Below you find the density and bulk modulus for 12 crystals that contain silver. The numbers are calculated values. We used r2SCAN+rVV10 in the unnamed plane-wave code.

```
crystal      structure  density (g/cm³)  bulk modulus (GPa)
AgAu3       Cu3Au type             17.0                 154
AgAu            P4/mmm             14.9                 141
InAgO2            R-3m              7.3                 132
In2Ag3BiO6        C2/m              7.6                 121
AgAu3O2           R-3m             11.6                  86
In2CuAgSe4         I-4              5.8                  60
InAgSe2          I-42d              5.7                  54
NaAgSe          P4/nmm              5.5                  43
Cs4AgAu3O4        Fmm2              6.9                  29
Cs2AgAuO2         Fmmm              6.4                  28
Cs4Ag3AuO4        Fmm2              5.9                  27
CsAgO           I4/mmm              5.4                  27
```

The mean bulk modulus is 28 GPa for the 4 crystals that contain caesium. It is 99 GPa for all the others. Crystals with a higher bulk modulus tend to have a higher density as well. In2CuAgSe4 and Cs4AgAu3O4 break the pattern. In2CuAgSe4 has the higher bulk modulus, at 60 GPa against 29 GPa. Its density, 5.8 g/cm³, is lower than the 6.9 g/cm³ of Cs4AgAu3O4.